We calculated the density of states near the Fermi level and Fermi velocity of 11 crystals with the Heusler structure with rSCAN, using VASP 6.6.1. The results are summarized in the table. Before these calculations, all structures were relaxed with PBEsol. Unlike the other columns, the mean atomic mass is taken from the formula, not calculated.

| crystal | mean atomic mass (u) | DOS within 0.2 eV of the Fermi level (states/eV per atom) | mean Fermi velocity (×10⁵ m/s) |
|---|---|---|---|
| HfCo2Sn | 103.77 | 0.2 | 5.462 |
| Cu2AgSn | 88.42 | 0.2 | 12.880 |
| Cu2PdSn | 88.06 | 0.3 | 10.448 |
| Ni2ReSi | 82.92 | 0.7 | 3.175 |
| ZrCo2Sn | 81.95 | 0.2 | 5.254 |
| FeCoPd2 | 81.90 | 1.6 | 2.081 |
| CoCu2Sn | 76.18 | 0.9 | 3.251 |
| NiCu2Sn | 76.12 | 0.4 | 8.001 |
| VCo2Sn | 71.88 | 0.8 | 1.802 |
| TiCo2Sn | 71.11 | 0.2 | 4.402 |
| VNi2Si | 49.10 | 0.7 | 2.987 |

In most cases, a crystal whose Fermi velocity is higher has a lower density of states near the Fermi level. Compare NiCu2Sn with TiCo2Sn: the Fermi velocity is 8.001 ×10⁵ m/s for NiCu2Sn and 4.402 ×10⁵ m/s for TiCo2Sn, so NiCu2Sn has the higher Fermi velocity. Its density of states near the Fermi level, however, is higher, 0.4 states/eV per atom against 0.2 states/eV per atom. The same kind of exception appears for Cu2PdSn and ZrCo2Sn. Of the two, Cu2PdSn has the higher Fermi velocity, 10.448 ×10⁵ m/s against 5.254 ×10⁵ m/s, but its density of states near the Fermi level is higher: 0.3 states/eV per atom against 0.2 states/eV per atom for ZrCo2Sn.